### Maximum atomic spin moment and formation energy of crystals of space group Cmmm

Collected here are 13 crystals of space group Cmmm together with their maximum atomic spin moment and formation energy, as calculated in VASP 6.6.1 with PBE+U.

| crystal | max. spin moment of an atom (μB) | formation energy (eV/atom) |
|---|---|---|
| Ca4NbVO8 | 1.8 | −3.139 |
| Ba2YV3O8 | 1.9 | −2.945 |
| La4CoAgO8 | 2.1 | −2.861 |
| Na4MgNi3F12 | 1.9 | −2.795 |
| Sr4FeWO8 | 3.7 | −2.773 |
| Rb2YV5O15 | 0.0 | −2.452 |
| Ba2YFe4O8 | 4.0 | −2.330 |
| VMn3O6 | 4.1 | −2.001 |
| FePtRu2O6 | 3.8 | −1.274 |
| NiIr3O6 | 1.8 | −1.045 |
| Gd2In16Pd4Pt3 | 7.0 | −0.478 |
| Gd11Zn9Pd4 | 7.1 | −0.476 |
| Gd2AgC10 | 6.9 | 0.451 |

The formation energy ranges from −3.139 eV/atom for Ca4NbVO8 up to 0.451 eV/atom for Gd2AgC10. Crystals with a higher formation energy tend to have a larger maximum atomic spin moment as well. One exception is NiIr3O6, which has a higher formation energy than Sr4FeWO8 (−1.045 eV/atom against −2.773 eV/atom) but a smaller maximum atomic spin moment (1.8 μB against 3.7 μB). The 3 crystals that contain gadolinium have a mean formation energy of −0.168 eV/atom, against −2.361 eV/atom for the others.